In this example we computed the maximum zone-centre phonon frequency without LO shift and lattice parameter a of 6 crystals with the half-Heusler structure that contain germanium. Every calculation used SevenNet-l3i5 and was run in SevenNet.

| crystal | max. phonon at Γ, no LO shift (cm⁻¹) | a (Å) |
|---|---|---|
| TiNiGe | 284.73 | 5.626 |
| RuSiGe | 271.76 | 5.797 |
| HfNiGe | 194.46 | 5.889 |
| ZrPtGe | 188.95 | 6.210 |
| SrMgGe | 178.49 | 7.070 |
| BaMgGe | 175.07 | 7.350 |

Sorting by maximum zone-centre phonon frequency without LO shift gave exactly the reverse order of sorting by lattice parameter a, without a single exception.